**Band gaps computed for crystals of space group Cmc2_1**

This file covers 7 crystals of space group Cmc2_1. Their band gaps are results of calculations with r2SCAN+rVV10 in VASP 6.6.1, not measured values. Prior to these calculations, all structures had been relaxed using rev-vdW-DF2. Mean atomic masses are derived from the formulas and do not depend on the calculations.

```
crystal  mean atomic mass (u)  band gap (eV)
MgGeO2                     32            2.2
AsS                        53            0.0
ZnSnO2                     54            1.1
GeO                        44            2.1
GeSnO2                     56            1.8
GaCuO2                     41            0.0
SnO                        67            1.6
```

These data do not suggest a clear dependence of the band gap on the mean atomic mass. AsS and ZnSnO2 have nearly the same mean atomic mass (53 u and 54 u) but clearly different values of the band gap (0.0 eV and 1.1 eV).